## Calculated density and isotopically pure lattice thermal conductivity at 300 K of crystals of space group P3m1

What follows is a table of 6 crystals of space group P3m1 with their density and isotopically pure lattice thermal conductivity at 300 K, each value calculated with PET-OMat-S in UPET 0.3.1.

\begin{tabular}{lrr}
\hline
crystal & density (g/cm³) & lattice thermal conductivity at 300 K, single isotopes (W/(m K)) \\
\hline
ZnCd5S6 & 4.5 & 8.2 \\
MgZnO2 & 4.1 & 43.7 \\
ZnCd3S4 & 4.5 & 8.1 \\
Al2In2AsP3 & 3.9 & 29.5 \\
Al2GaAs3 & 4.1 & 36.4 \\
Ga2InSbAs2 & 5.2 & 4.9 \\
\hline
\end{tabular}

The density ranges from 3.9 g/cm³ for Al2In2AsP3 up to 5.2 g/cm³ for Ga2InSbAs2. The isotopically pure lattice thermal conductivity at 300 K and the density broadly run against each other here, so that a higher isotopically pure lattice thermal conductivity at 300 K usually comes with a lower density. An example that does not follow the pattern is MgZnO2, whose isotopically pure lattice thermal conductivity at 300 K of 43.7 W/(m K) exceeds the 29.5 W/(m K) of Al2In2AsP3, while the density of MgZnO2 (4.1 g/cm³) is higher than that of Al2In2AsP3 (3.9 g/cm³).